# Results for crystals of space group Pm that contain sulfur: band gap, density and volume per atom

Calculations with rev-vdW-DF2 in VASP 6.6.1 were carried out for 17 crystals of space group Pm that contain sulfur, and the resulting band gap, density and volume per atom are collected below. Unlike the other values, the mean atomic mass was not calculated but taken from the formula.

| crystal | band gap (eV) | mean atomic mass (u) | density (g/cm³) | volume per atom (Å³) |
|---|---|---|---|---|
| Ag2C2SN2O | 1.99 | 39 | 3.81 | 17.206 |
| Bi4Se3SCl4 | 1.63 | 104 | 6.25 | 27.611 |
| WMoTeS3 | 0.86 | 84 | 6.97 | 19.989 |
| Ge7SnSe5S3 | 0.78 | 70 | 5.06 | 22.943 |
| Mo4Se5S3 | 0.77 | 73 | 6.19 | 19.549 |
| InSbS | 0.69 | 90 | 4.84 | 30.695 |
| Mo4Te2Se3S3 | 0.67 | 81 | 6.46 | 20.809 |
| MoTeS | 0.38 | 85 | 6.50 | 21.767 |
| Ge8Te2Se3S3 | 0.36 | 73 | 5.10 | 23.795 |
| WMo3Te7S | 0.00 | 116 | 7.81 | 24.745 |
| Sn4Te2Se3SO2 | 0.00 | 86 | 5.47 | 26.073 |
| Fe6Se5S | 0.00 | 63 | 5.92 | 17.807 |
| Hf2TeSeS2 | 0.00 | 105 | 6.98 | 24.895 |
| TiSn3Se7S | 0.00 | 82 | 5.53 | 24.734 |
| ReTeS | 0.00 | 115 | 8.90 | 21.506 |
| ScTaS6 | 0.00 | 52 | 4.48 | 19.369 |
| WMo3S8 | 0.00 | 61 | 5.55 | 18.159 |

The mean atomic mass and the volume per atom tend to rise together, with a higher mean atomic mass usually accompanied by a larger volume per atom. The tendency does not hold for WMoTeS3 compared with Ge7SnSe5S3. With mean atomic mass values of 84 u and 70 u, their volumes per atom are 19.989 Å³ and 22.943 Å³, so the volume per atom of WMoTeS3 is smaller. Another exception is given by WMo3Te7S and InSbS. Although WMo3Te7S has a higher mean atomic mass than InSbS, 116 u versus 90 u, a volume per atom of 24.745 Å³ is computed for it, which is smaller than the 30.695 Å³ of InSbS. For InSbS, a volume per atom of 30.695 Å³ is obtained, the largest in the table. The smallest, 17.206 Å³, is obtained for Ag2C2SN2O.